This table holds calculated lattice parameter b and lattice parameter a for 6 crystals of space group Pmmm that contain sulfur. The method is r2SCAN+rVV10, the unnamed program. The mean atomic mass follows directly from each formula.

| crystal | mean atomic mass (u) | b (Å) | a (Å) |
|---|---|---|---|
| Pb4Se3S | 137 | 6.0959 | 4.306 |
| Sn4Se3S | 93 | 5.9424 | 4.196 |
| Cd4Se3S | 90 | 5.6020 | 3.958 |
| Pb6Te3SeS2 | 147 | 6.3075 | 4.404 |
| Sn3Pb3Te5S | 137 | 6.3532 | 4.470 |
| Pb2TeS | 144 | 6.2869 | 4.373 |

Of all entries, Sn3Pb3Te5S has the largest lattice parameter b (6.3532 Å) and Cd4Se3S the smallest (5.6020 Å). Ranking the crystals by lattice parameter b gives the same ranking as by lattice parameter a, with no exception. For the 3 crystals that contain tellurium, the mean lattice parameter b is 6.3159 Å. For the rest it is 5.8801 Å.